## Density, mean nearest-neighbour distance and minimum direct gap across crystals of space group Pm

We calculated density, mean nearest-neighbour distance and minimum direct gap for 17 crystals of space group Pm with LDA, using VASP 6.6.1. The table gives the results. Mean atomic masses follow from the chemical formulas and are not results of the calculations.

```
crystal      density (g/cm³)  mean nearest-neighbour distance (Å)  mean atomic mass (u)  minimum direct gap (eV)
Cd8Se7S                 5.72                                2.581                    93                    0.511
In4Se3S                 5.56                                2.580                    91                    0.281
Zn3CdTe2Se2             5.86                                2.493                    90                    0.591
GaIn5P6                 4.80                                2.461                    69                    0.616
Sn2SeS3                 5.06                                2.588                    69                    0.984
MgZn3Se3S               4.67                                2.389                    61                    1.548
Al2InBAs4               4.73                                2.283                    60                    0.515
MgCdSn2O4               5.74                                2.057                    55                    1.136
Al7GaAs8                3.97                                2.441                    54                    1.303
AlGaAsP                 3.99                                2.367                    51                    1.298
TaVO5                   6.21                                1.814                    45                    1.234
Mg3Zn5S8                3.43                                2.318                    41                    2.349
Ge2SiN4                 4.73                                1.775                    33                    3.140
Na2TeH2O                3.05                                1.637                    32                    1.610
Si2GeN4                 4.02                                1.741                    26                    3.853
ZrSi5N8                 3.61                                1.745                    25                    2.719
AlBN2                   2.98                                1.525                    16                    3.088
```

Where the mean atomic mass is higher, the density is mostly higher as well. GaIn5P6 departs from this. Its mean atomic mass is higher than that of TaVO5 (69 u against 45 u), yet its density is lower (4.80 g/cm³ against 6.21 g/cm³). GaIn5P6 is less dense than TaVO5 because its volume per atom, 23.9 Å³, exceeds that of TaVO5, 11.9 Å³, by enough to offset its heavier atoms.

With LDA, volumes usually come out slightly small and densities correspondingly slightly high.